Mean nearest-neighbour distance and surface energy of films that contain silicon, a worked exercise

Consider the following 15 films that contain silicon. Their mean nearest-neighbour distance and surface energy were calculated using SevenNet at the SevenNet-0+D3(BJ) level, and the results are given in the table.

```
crystal	crystal structure	film	mean nearest-neighbour distance (Å)	surface energy (J/m²)
Ca4SiGe(101)	P4/mmm	4.1 Å	3.0598	0.610
SiCO4(110)	C222_1	4.5 Å	1.4379	0.619
Mg6SiGe2(100)	Immm	9.1 Å	2.7122	1.002
Sc2Si2O7(110)	C2/m	10.2 Å	1.7165	1.139
Y2Si2O7(110)	C2/m	10.8 Å	1.7443	1.219
MgSiN2(11-20)	P3m1	7.8 Å	1.7738	1.364
TiSiO4(001)	P2/c	4.5 Å	1.7443	1.387
MgSiO3(001)	Pnma	9.5 Å	1.8153	1.784
SiGeN2O(100)	P2_1	14.5 Å	1.6921	1.832
Si2CN4(010)	P2_1/m	4.1 Å	1.5167	2.034
CoSi(001)	P2_13	6.6 Å	2.2915	2.102
Al2SiGeO7(010)	Cm	3.9 Å	1.7684	2.293
SiGeO4(100)	Pmn2_1	8.4 Å	1.7630	2.318
ZnSiN2(11-20)	R-3m	7.1 Å	1.9052	2.379
Si3N4(0001)	P6_3/m	5.9 Å	1.6596	3.020
```

Looking down the surface energy column, the values run from 0.610 J/m² for Ca4SiGe(101) up to 3.020 J/m² for Si3N4(0001). The surface energy does not follow the mean nearest-neighbour distance in any obvious way here. Compare SiGeN2O(100) and Si3N4(0001). Their mean nearest-neighbour distances are nearly equal (1.6921 Å and 1.6596 Å), whereas the surface energy is 1.832 J/m² for the one and 3.020 J/m² for the other. Of the crystals listed, 5 contain nitrogen. Their mean surface energy is 2.126 J/m², against 1.447 J/m² for the others.